This section reports the density, formation energy and mean nearest-neighbour distance of 7 crystals that contain palladium. The values were calculated with the unnamed plane-wave code, using HSE06.

```
crystal       structure  density (g/cm³)  formation energy (eV/atom)  mean nearest-neighbour distance (Å)
Al2Pd             P-62m            5.894                     -0.7007                                 2.60
Pd3Sn        Cu3Au type           11.355                     -0.6799                                 2.83
PdSn          NiAs type            9.328                     -0.6305                                 2.72
SrPd4O8            R-3m            5.439                     -0.6129                                 2.06
NiCu2Pd3Sn2        Pmmm           10.347                     -0.3799                                 2.70
InPd7             Fm-3m           11.581                     -0.3324                                 2.79
NiPdB            P4/nbm            9.535                     -0.1486                                 2.11
```

In general, the density is higher where the mean nearest-neighbour distance is larger. A counterexample is Al2Pd, whose mean nearest-neighbour distance (2.60 Å) is larger than that of NiPdB (2.11 Å) but whose density (5.894 g/cm³) is lower than the value for NiPdB (9.535 g/cm³). The smallest mean nearest-neighbour distance was calculated for SrPd4O8, 2.06 Å, whereas Pd3Sn reaches the largest mean nearest-neighbour distance in the set, 2.83 Å.